The table below lists effective electron mass and minimum direct gap for 7 crystals that contain indium, calculated with r2SCAN in GPAW 26.7.0. Mean atomic mass comes directly from the chemical formula, not from the calculations.

\begin{tabular}{lrrrr}
\hline
crystal & structure & mean atomic mass (u) & electron mass (mₑ) & minimum direct gap (eV) \\
\hline
KInBr2 & P-3m1 & 78.4 & 0.409 & 3.089 \\
YIn4N5 & I4/m & 61.8 & 0.129 & 1.227 \\
AlIn3B2N6 & Cm & 39.8 & 0.227 & 1.012 \\
Al2GaIn5Te8 & C2 & 107.4 & 0.348 & 0.994 \\
AlInSe3 & R-3 & 75.7 & 0.072 & 0.871 \\
InAgTeS & I2\_12\_12\_1 & 95.6 & 0.092 & 0.683 \\
Ga3In2As5 & Cm & 81.3 & 0.031 & 0.457 \\
\hline
\end{tabular}

Effective electron mass is largest for KInBr2 (0.409 mₑ) and smallest for Ga3In2As5 (0.031 mₑ). Minimum direct gap and effective electron mass tend to rise together: where minimum direct gap is larger, effective electron mass is usually larger. The tendency does not hold for YIn4N5 and Al2GaIn5Te8. With minimum direct gap values of 1.227 eV and 0.994 eV, the effective electron mass of YIn4N5 is smaller: 0.129 mₑ against 0.348 mₑ.